# Density and lattice parameter a for crystals of space group P3m1 that contain nitrogen

We calculated the density and lattice parameter a for 14 crystals of space group P3m1 that contain nitrogen with r2SCAN+rVV10 in the unnamed plane-wave code, and the results are listed below.

| crystal | density (g/cm³) | a (Å) |
|---|---|---|
| Sc4In2Sb3N3 | 5.28 | 3.4557 |
| GaIn3N4 | 6.77 | 3.4448 |
| HfCdN2 | 9.79 | 3.3009 |
| HfZnN2 | 9.44 | 3.2377 |
| Ga5InN6 | 6.34 | 3.2298 |
| Al4Ga2Sb3N3 | 5.17 | 3.1219 |
| HfNbMo2N4 | 10.27 | 2.9629 |
| Al3B5P2N6 | 2.22 | 2.9498 |
| HfNbV2N4 | 9.11 | 2.9108 |
| AlB5Sb2N4 | 4.28 | 2.7970 |
| AlB5As2N4 | 3.62 | 2.6991 |
| InB5PN5 | 3.55 | 2.6088 |
| GaB5PN5 | 3.10 | 2.5752 |
| AlB5PN5 | 2.53 | 2.5729 |

There is a tendency here: a higher density usually goes along with a larger lattice parameter a. HfNbMo2N4 and Sc4In2Sb3N3 go against this. With 10.27 g/cm³, HfNbMo2N4 has the higher density (for Sc4In2Sb3N3 it is 5.28 g/cm³), but the lattice parameter a of HfNbMo2N4, 2.9629 Å, is smaller than that of Sc4In2Sb3N3, 3.4557 Å.